For this report, 11 point defects in crystals that contain tellurium were studied. Their outward shift of the neighbours, gap between filled and empty levels, defect formation energy and maximum shift of a host atom, as calculated with PBE in VASP, are shown in the table.

| crystal | crystal structure | defect | mean outward shift of neighbours (Å) | gap between filled and empty levels (eV) | defect formation energy (eV) | max. shift of a host atom (Å) |
|---|---|---|---|---|---|---|
| Zn2CdTe3 | Cm | Zn-on-Cd antisite (site 1 of 2), cell of 36 atoms | -0.141 | 0.780 | -0.081 | 0.161 |
| CaTe | rock salt | Te vacancy, cell of 31 atoms | -0.061 | 0.244 | 4.017 | 0.061 |
| TeO2 | P4_32_12 | O vacancy, cell of 23 atoms | -0.219 | 1.403 | 0.979 | 0.230 |
| ZnCd3Te2Se2 | Cmm2 | Te-on-Zn antisite, cell of 32 atoms | 0.281 | 0.090 | 2.688 | 0.611 |
| MgTe | Cmc2_1 | Te vacancy, +1.5% biaxial strain in the (10-10) plane, cell of 31 atoms | -0.339 | 1.579 | 1.933 | 0.498 |
| Rb4TeS | R-3m | S vacancy, cell of 23 atoms | 0.156 | 0.521 | 3.570 | 0.197 |
| WTe2 | – | W-on-Te antisite, sheet, cell of 36 atoms | 0.223 | 0.000 | 4.715 | 0.247 |
| Sb4Te5Se | Cm | Sb vacancy (site 3 of 4), cell of 29 atoms | -0.004 | 0.000 | 1.737 | 0.182 |
| RbLiCu2Te2 | P-3m1 | Cu vacancy, cell of 23 atoms | -0.130 | 0.000 | -0.196 | 0.315 |
| TeSe2 | P4_32_12 | Te vacancy, cell of 23 atoms | -0.127 | 0.581 | 0.597 | 0.880 |
| ZnCd2HgTe4 | I-4 | Te-on-Hg antisite, cell of 40 atoms | 0.168 | 0.353 | 1.516 | 0.324 |

On the whole, the outward shift of the neighbours tends to be smaller where the gap between filled and empty levels is larger. The S vacancy in Rb4TeS and the Cu vacancy in RbLiCu2Te2 go against this tendency. The S vacancy in Rb4TeS has the larger gap between filled and empty levels of the two (0.521 eV against 0.000 eV), but its outward shift of the neighbours (0.156 Å) is larger than that of the Cu vacancy in RbLiCu2Te2 (-0.130 Å).